Calculated surface energy and minimum direct gap for films with (100) faces

For 11 films with (100) faces, the surface energy and minimum direct gap were calculated with LDA, using SIESTA 5.4.2. The results are given in the following table.

| crystal | crystal structure | film | surface energy (J/m²) | minimum direct gap (eV) |
|---|---|---|---|---|
| MgF2(100) | rutile | 13.9 Å | 1.1 | 6.5 |
| HfO2(100) | P4_2/nmc | 7.1 Å | 1.5 | 3.7 |
| Sr2TiSnO6(100) | I4/m | 8.3 Å | 1.5 | 2.4 |
| TiO2(100) | rutile | 6.9 Å | 1.3 | 2.2 |
| Cd3Br4F2(100) | I4/mmm | 15.8 Å | 0.2 | 1.8 |
| Al2Ga2InP5(100) | Imm2 | 3.9 Å | 0.9 | 1.8 |
| SnO2(100) | rutile | 4.8 Å | 1.5 | 1.7 |
| Cd2TeSe(100) | Pmn2_1 | 6.7 Å | 0.4 | 1.6 |
| GeSnO4(100) | Cmmm | 9.8 Å | 1.5 | 0.4 |
| HfWO4(100) | P4/nmm | 3.5 Å | 1.4 | 0.3 |
| GaInTeS(100) | Pmn2_1 | 6.1 Å | 0.7 | 0.3 |

Within this set, the surface energy gives no clear indication of the minimum direct gap.